The table lists the maximum atomic spin moment and gap between filled and empty levels of 7 point defects in crystals that contain sulfur, all calculated with r2SCAN0 in VASP. The crystal structures had been relaxed beforehand with r2SCAN.

| crystal | crystal structure | defect | max. spin moment of an atom (μB) | gap between filled and empty levels (eV) |
|---|---|---|---|---|
| CdS | wurtzite | Fe-doped, cell of 36 atoms | 3.61 | 2.974 |
| KYS2 | R-3m | 7.14% As | 0.35 | 2.042 |
| MgCdS2 | P3m1 | P-doped, cell of 36 atoms | 0.28 | 1.713 |
| Ga2S3 | P6_1 | Pb-doped, cell of 30 atoms | 0.25 | 1.673 |
| ZnIn2S4 | I-4 | 10% Sn | 0.16 | 1.456 |
| ZnS | P6_3mc | 6.25% Sb | 0.32 | 0.000 |
| SiS2 | I-42d | Au-doped, cell of 24 atoms | 0.13 | 0.000 |

Sorting the table by gap between filled and empty levels shows the maximum atomic spin moment increasing for the most part. A departure from this is found for Pb-doped Ga2S3 and ZnS with 6.25% Sb. Although the gap between filled and empty levels of Pb-doped Ga2S3 is larger (1.673 eV versus 0.000 eV), its maximum atomic spin moment is smaller (0.25 μB versus 0.32 μB).